## Formation energy, effective hole mass and minimum direct gap of crystals that contain selenium

The table below lists the formation energy, effective hole mass and minimum direct gap of 12 crystals that contain selenium, calculated with rev-vdW-DF2 in Quantum ESPRESSO.

| crystal | structure | formation energy (eV/atom) | hole mass (mₑ) | minimum direct gap (eV) |
|---|---|---|---|---|
| Zr2Se3S | Cm | −1.455 | 0.331 | 0.3 |
| SiSnSe2F2 | Pmn2_1 | −1.313 | 1.162 | 1.5 |
| ZrHfSn2Se4S4 | P3m1 | −1.007 | 0.624 | 0.9 |
| W3Se2S4 | Cm | −0.824 | 0.754 | 1.7 |
| MoSe2 | R3m | −0.682 | 0.980 | 1.5 |
| Sn2SeS | Pmc2_1 | −0.531 | 0.454 | 0.8 |
| Pb4TeSe2S | Cm | −0.493 | 0.198 | 0.9 |
| ZnSnSe2 | R3m | −0.443 | 0.429 | 0.8 |
| Ge5Sn3Se5S3 | Pm | −0.367 | 0.371 | 0.8 |
| Ge3SnSe4 | P2_1/m | −0.295 | 0.175 | 0.7 |
| Ge4Se3S | P2_1 | −0.271 | 0.428 | 1.0 |
| Ge4TeSe3 | P4mm | −0.204 | 0.100 | 0.5 |

As a rule, though not without exception, a crystal with a larger minimum direct gap also has a larger effective hole mass. The trend does not hold for every pair. Pb4TeSe2S has the larger minimum direct gap (0.9 eV against 0.8 eV), yet its effective hole mass is smaller than that of Sn2SeS (0.198 mₑ against 0.454 mₑ).